## Table of mean nearest-neighbour distance, density and Debye temperature for crystals of space group C2

The table lists mean nearest-neighbour distance, density and Debye temperature for 18 crystals of space group C2. All values were calculated with MACE-MPA-0 in MACE 0.3.16.

| crystal | mean nearest-neighbour distance (Å) | density (g/cm³) | elastic Debye temperature (K) |
|---|---|---|---|
| Si3C2O10 | 1.4898 | 1.899 | 484.40 |
| WSi3O8 | 1.6524 | 3.144 | 265.69 |
| ScGaSi2O7 | 1.7133 | 3.809 | 627.68 |
| Ti2GeO6 | 1.7870 | 2.683 | 313.49 |
| Si2TeO3 | 1.7940 | 3.371 | 342.71 |
| Ti2Cr6CN3 | 1.9358 | 6.252 | 525.19 |
| Zn2GeO3 | 1.9401 | 5.400 | 357.03 |
| LaLuTa2O8 | 1.9851 | 8.560 | 377.12 |
| Zr6NbGeO16 | 1.9925 | 5.847 | 358.92 |
| Tl3Cu5O4 | 2.0174 | 7.259 | 91.60 |
| Li4ZrPbO6 | 2.1086 | 5.362 | 423.84 |
| La3Y3Ta2O14 | 2.1336 | 6.564 | 444.40 |
| ZrHfTi4N6 | 2.1402 | 7.206 | 647.91 |
| NaAl2Ag3B2S8 | 2.1540 | 3.652 | 307.39 |
| Al8Sb4As3P | 2.4995 | 3.851 | 315.76 |
| ZrTiSi3Ge | 2.6305 | 5.216 | 537.47 |
| In3AgAu | 2.8814 | 9.116 | 103.44 |
| AuPdSn4Bi4 | 2.8872 | 9.562 | 110.12 |

The Debye temperature ranges from 91.60 K for Tl3Cu5O4 to 647.91 K for ZrHfTi4N6. Knowing the mean nearest-neighbour distance of a crystal in this table says little about its Debye temperature. The 4 crystals that contain titanium have a mean Debye temperature of 506.01 K. The other crystals have a mean Debye temperature of 329.29 K.